# Density, volume per atom and band gap for a set of crystals of space group C2/m that contain chlorine

The table lists the density, volume per atom and band gap of 11 crystals of space group C2/m that contain chlorine, calculated with PBE in VASP. No calculation is needed for the mean atomic mass: the formula gives it.

```
crystal      mean atomic mass (u)  density (g/cm³)  volume per atom (Å³)  band gap (eV)
FeH4Cl2O2                    18.1             2.29                13.112          0.000
Y4SbClO4                     57.7             5.02                19.075          0.000
Y4AsClO4                     53.0             4.81                18.282          0.426
Y4PClO4                      48.6             4.45                18.121          0.754
NiH4Cl2O2                    18.4             2.43                12.582          1.244
LiAg4Cl5                     61.6             4.82                21.220          1.373
Sr2P2CCl2                    45.7             2.75                27.628          1.624
Na3Ag2Cl5                    46.2             3.40                22.591          2.484
Na3In2Cl5                    47.6             2.90                27.220          2.761
Li12I2BrCl9                  30.7             2.66                19.122          3.869
CsRbLi4Cl6                   38.2             2.59                24.526          5.185
```

Where the volume per atom is larger, the band gap tends to be larger too. Y4SbClO4 goes against this: its volume per atom is larger than that of NiH4Cl2O2 (19.075 Å³ against 12.582 Å³), yet its band gap is smaller (0.000 eV against 1.244 eV). Sr2P2CCl2 has the largest volume per atom in the table, 27.628 Å³, and NiH4Cl2O2 the smallest, 12.582 Å³.